For 10 crystals that contain niobium, the formation energy and mean nearest-neighbour distance were calculated with SevenNet-l3i5 in SevenNet and are given in the table. No calculation lies behind the mean atomic mass. The formula fixes it.

```
crystal	structure	formation energy (eV/atom)	mean atomic mass (u)	mean nearest-neighbour distance (Å)
NbRu	R-3m	0.02	96.99	2.78
NbAlRu2	P4/mmm	-0.54	80.51	2.66
Nb2AsP	Imm2	-0.85	72.93	2.58
Zr4TaNbW2C8	P-1	-0.60	68.91	2.25
HfNb3N4	Pm-3m	-1.15	64.15	2.24
Zr3HfNb2C3N3	P31m	-1.13	59.67	2.27
Ta3NbO10	Cm	-2.76	56.84	1.95
K2TaNbO6	Amm2	-2.56	44.80	2.11
HfTi2NbO8	Cm	-3.01	41.26	1.93
Mg4NbAlO8	I-4	-2.65	24.65	1.87
```

Mean nearest-neighbour distance and formation energy tend to rise together in this table. An exception: Nb2AsP, with mean nearest-neighbour distance 2.58 Å, has a formation energy of -0.85 eV/atom, while Zr4TaNbW2C8, with mean nearest-neighbour distance 2.25 Å, has -0.60 eV/atom. So Nb2AsP has the larger mean nearest-neighbour distance, but its formation energy is lower. Averaged over the 4 crystals that contain oxygen, the formation energy is -2.75 eV/atom. For the remaining crystals it is -0.71 eV/atom.